Young's modulus, volume per atom and longitudinal speed of sound of crystals of space group C2/m that contain copper

Below are PET-OMat-S values of Young's modulus, volume per atom and longitudinal speed of sound for 9 crystals of space group C2/m that contain copper, obtained with UPET.

\begin{tabular}{lrrr}
\hline
crystal & Young's modulus (GPa) & volume per atom (Å³) & longitudinal speed of sound (km/s) \\
\hline
Cu3Au4PdSn4 & 65.57 & 18.910 & 3.29 \\
In2NiCu & 95.52 & 18.190 & 4.11 \\
TaCu5 & 117.68 & 13.031 & 4.39 \\
Cu2Pd5 & 121.89 & 14.411 & 4.44 \\
NiCu6 & 149.34 & 11.601 & 5.02 \\
CoCu4 & 156.31 & 11.602 & 5.08 \\
Al3Ni2Cu3 & 133.45 & 12.581 & 5.39 \\
Co2Cu & 199.01 & 11.169 & 5.56 \\
Al3Cu3Ru4 & 183.07 & 13.214 & 5.65 \\
\hline
\end{tabular}

A higher Young's modulus tends to go with a smaller volume per atom. Counter to this, the volume per atom of Al3Cu3Ru4 (13.214 Å³) is larger than that of NiCu6 (11.601 Å³), although Al3Cu3Ru4 has the higher Young's modulus (183.07 GPa against 149.34 GPa). Among these crystals, Cu3Au4PdSn4 shows the largest volume per atom and Co2Cu the smallest, with 18.910 Å³ and 11.169 Å³.